## Band gap, ionisation energy and surface energy for a set of films with (001) faces

We calculated the band gap, ionisation energy and surface energy of 11 films with (001) faces. The method was PBE, and the program was the unnamed code.

```
crystal       crystal structure    film  band gap (eV)  ionisation energy (eV)  surface energy (J/m²)
HfO2(001)                P2_1/c   5.3 Å          4.289                     7.0                    1.1
PbS(001)              rock salt   9.0 Å          1.010                     4.5                    0.2
BaF2(001)                  Pnma   4.0 Å          6.294                     7.7                    0.3
PdTe2(001)                 Pa-3   6.7 Å          0.194                     4.9                    0.2
SnF2(001)              P4_12_12  19.3 Å          3.358                     6.0                    0.2
GeSnO4(001)              P2_1/c  10.3 Å          1.106                     7.2                    1.2
RbBH4(001)                F-43m   7.0 Å          5.576                     6.6                    0.1
MnMoO4(001)                P2/c   9.9 Å          0.853                     5.6                    0.6
PbSeO3(001)              P2_1/m  19.2 Å          3.082                     5.7                    0.1
MgTe(001)             rock salt   9.0 Å          0.519                     5.0                    0.3
In2MoO6(001)           P4_2/mnm   4.8 Å          0.944                     5.2                    1.3
```

- The ionisation energy ranges from 4.5 eV for PbS(001) to 7.7 eV for BaF2(001).
- Crystals with a higher ionisation energy mostly have a larger band gap as well. There are exceptions.
- Compare GeSnO4(001) and SnF2(001): ionisation energy 7.2 eV and 6.0 eV, band gap 1.106 eV and 3.358 eV. Here the crystal with the higher ionisation energy has the smaller band gap, against the trend.
- MnMoO4(001) and PbS(001) also break the trend. The ionisation energy of MnMoO4(001) is higher, at 5.6 eV against 4.5 eV. But the band gap of MnMoO4(001) is smaller, at 0.853 eV against 1.010 eV.